# Crystals of 5 elements: calculated mean nearest-neighbour distance, formation energy and band gap

The table below contains 7 crystals of 5 elements, together with their mean nearest-neighbour distance, formation energy and band gap as calculated in VASP with r2SCAN.

\begin{tabular}{lrrr}
\hline
crystal & mean nearest-neighbour distance (Å) & formation energy (eV/atom) & band gap (eV) \\
\hline
AlGaIn2BSb5 (C2) & 2.536 & -0.03 & 0.2 \\
Al2GaIn2Sb3As2 (Pm) & 2.601 & -0.31 & 0.2 \\
MgZn5TeSe3S2 (Pm) & 2.413 & -0.90 & 1.4 \\
Ga2Cd4AgAuO8 (C2) & 1.996 & -1.16 & 0.0 \\
Zr2HfTiS4O4 (C2) & 2.103 & -2.44 & 0.9 \\
Ba2SrCaTi4O12 (I4mm) & 2.079 & -3.45 & 2.2 \\
LuScTaNbO8 (P2) & 1.958 & -3.48 & 4.2 \\
\hline
\end{tabular}

Among these crystals, the formation energy of AlGaIn2BSb5 is the highest, at -0.03 eV/atom. That of LuScTaNbO8 is the lowest, at -3.48 eV/atom. The table shows a tendency for the mean nearest-neighbour distance to be larger in crystals whose formation energy is higher. The tendency does not hold for every pair. For AlGaIn2BSb5, the formation energy is higher than for Al2GaIn2Sb3As2 (-0.03 eV/atom and -0.31 eV/atom), but the mean nearest-neighbour distance is smaller (2.536 Å and 2.601 Å). Averaged over the 4 crystals that contain oxygen, the formation energy is -2.63 eV/atom. For the remaining crystals the mean is -0.41 eV/atom.